This table gathers calculated mean nearest-neighbour distance and density for 9 crystals of two elements. The calculations were done in SIESTA with PW91. The mean atomic mass in the table is not a result of the calculations. It follows directly from the formula.

| crystal | structure | mean atomic mass (u) | mean nearest-neighbour distance (Å) | density (g/cm³) |
|---|---|---|---|---|
| NiSb | NiAs type | 90.23 | 2.620 | 8.4 |
| Ni5Ge3 | C2/c | 63.92 | 2.402 | 8.4 |
| HfH2 | fluorite | 60.17 | 2.047 | 11.3 |
| AlRh | NiAs type | 64.95 | 2.587 | 7.5 |
| InPd | CsCl type | 110.62 | 2.875 | 10.0 |
| TiSi2 | fluorite | 34.68 | 2.595 | 3.2 |
| Be12Ni | I4/mmm | 12.83 | 2.121 | 2.7 |
| PtRh | P4/nmm | 149.00 | 2.711 | 16.6 |
| LaAl2 | cubic Laves | 64.29 | 3.054 | 4.7 |

Of the crystals in the table, LaAl2 has the largest mean nearest-neighbour distance, at 3.054 Å, and HfH2 has the smallest mean nearest-neighbour distance, at 2.047 Å. Crystals with a higher mean atomic mass mostly have a larger mean nearest-neighbour distance as well. Not every pair fits. NiSb has a mean atomic mass of 90.23 u and LaAl2 one of 64.29 u, so the mean atomic mass of NiSb is higher, but the mean nearest-neighbour distance of NiSb is smaller: 2.620 Å, compared with 3.054 Å for LaAl2. The mean atomic mass is almost identical for Ni5Ge3 and LaAl2, 63.92 u against 64.29 u, yet their mean nearest-neighbour distances differ clearly, 2.402 Å against 3.054 Å.